The 13 crystals of space group Cmmm that contain ruthenium in the following table are characterised by their formation energy and mean nearest-neighbour distance, each value being the result of a calculation with r2SCAN in VASP 6.6.1.

```
crystal,formation energy (eV/atom),mean nearest-neighbour distance (Å)
NbRuO4,-2.07,2.00
RuGeO4,-1.43,1.91
RuWO4,-1.70,1.96
VRu2WO8,-1.82,1.93
Al6NiPt2Ru3,-0.92,2.55
Al6NiRh2Ru3,-0.90,2.55
IrRu3O8,-1.16,1.94
TiRuPb4O8,-1.63,2.13
CoNiRu2Si4,-0.35,2.46
TaNb2Ru9,-0.17,2.74
Al3Ni2Ru,-0.74,2.48
Al4RuMo,-0.39,2.63
IrRuO4,-1.09,1.95
```

The highest formation energy in the table belongs to TaNb2Ru9 and the lowest to NbRuO4, the two values being -0.17 eV/atom and -2.07 eV/atom. A tendency can be seen between the two properties, in that a higher formation energy usually comes with a larger mean nearest-neighbour distance. Compare RuGeO4 and NbRuO4. Although the formation energy of RuGeO4 is higher (-1.43 eV/atom against -2.07 eV/atom), its mean nearest-neighbour distance (1.91 Å) is smaller than the 2.00 Å of NbRuO4. The tendency is broken as well by IrRuO4 and TiRuPb4O8. Of the two, IrRuO4 has the higher formation energy (-1.09 eV/atom against -1.63 eV/atom), whereas its mean nearest-neighbour distance is smaller: 1.95 Å for IrRuO4 and 2.13 Å for TiRuPb4O8. Grouping the crystals shows a mean formation energy of -1.56 eV/atom for the 7 that contain oxygen, set against -0.58 eV/atom for all the others.